This table covers 13 point defects in crystals that contain sodium. The columns give maximum gap near the Fermi level and maximum atomic spin moment, calculated with LDA in CP2K 2026.2. The crystal structures were relaxed beforehand with r2SCAN, a different method.

\begin{tabular}{lrrrr}
\hline
crystal & crystal structure & defect & max. gap near the Fermi level (eV) & max. spin moment of an atom (μB) \\
\hline
Na3BN2 & P2\_1/c & B interstitial, cell of 25 atoms & 1.176 & 0.41 \\
NaCl & rock salt & Cl vacancy, cell of 31 atoms & 3.813 & 0.17 \\
NaSbO2 & C2/c & Sb vacancy, cell of 31 atoms & 2.050 & 0.15 \\
NaBiF4 & R-3m & Cd-doped, cell of 24 atoms & 4.445 & 0.08 \\
Na2Sb4O11 & R-3c & Na vacancy, cell of 33 atoms & 0.736 & 0.14 \\
NaCrO2 & R-3m & Cr vacancy, cell of 27 atoms & 0.901 & 2.62 \\
NaIO2F2 & Cmcm & Hg-doped, cell of 24 atoms & 2.102 & 0.67 \\
Na3BiO4 & P2/c & Ge-doped, cell of 32 atoms & 1.907 & 0.49 \\
Na4SeSO8 & F222 & Na interstitial, cell of 29 atoms & 1.625 & 0.29 \\
NaTi2BiO6 & R3 & Bi-on-Na antisite, cell of 40 atoms & 2.454 & 0.00 \\
NaNO2 & Imm2 & O vacancy, cell of 31 atoms & 1.654 & 1.35 \\
NaCrSe2 & R-3m & I-doped, cell of 28 atoms & 0.474 & 3.55 \\
Na4FeO4 & P-1 & 6.25\% Mg & 0.286 & 3.89 \\
\hline
\end{tabular}

Where the maximum gap near the Fermi level is larger, the maximum atomic spin moment is mostly smaller. Hg-doped NaIO2F2 and the Na vacancy in Na2Sb4O11 break the trend. The maximum gap near the Fermi level is larger for Hg-doped NaIO2F2 (2.102 eV) than for the Na vacancy in Na2Sb4O11 (0.736 eV). The maximum atomic spin moment is larger for Hg-doped NaIO2F2 (0.67 μB) than for the Na vacancy in Na2Sb4O11 (0.14 μB). Of the crystals in the table, 3 contain bismuth. Mean maximum gap near the Fermi level of this group: 2.935 eV. Mean maximum gap near the Fermi level of the others: 1.482 eV. The maximum gap near the Fermi level is largest for Cd-doped NaBiF4 (4.445 eV) and smallest for Na4FeO4 with 6.25% Mg (0.286 eV).